### Data set of single layers with work function and mean nearest-neighbour distance

In this table, 7 single layers appear with their work function and mean nearest-neighbour distance. None of the numbers were measured. All were calculated with PBE in Quantum ESPRESSO 7.5.

```
crystal       work function (eV)  mean nearest-neighbour distance (Å)
ZrHf2Sn3Se12                 5.9                                2.707
TaNbS4                       5.2                                2.478
HfTiTe2Se2                   5.0                                2.670
CrCo3S4Br4                   5.7                                2.318
TiSnS4                       6.3                                2.485
ReMoS4                       4.5                                2.396
ScTaTe2Se2                   5.0                                2.696
```

Knowing the work function of a crystal here says little about its mean nearest-neighbour distance. The largest work function in the table belongs to TiSnS4, at 6.3 eV, and the smallest to ReMoS4, at 4.5 eV.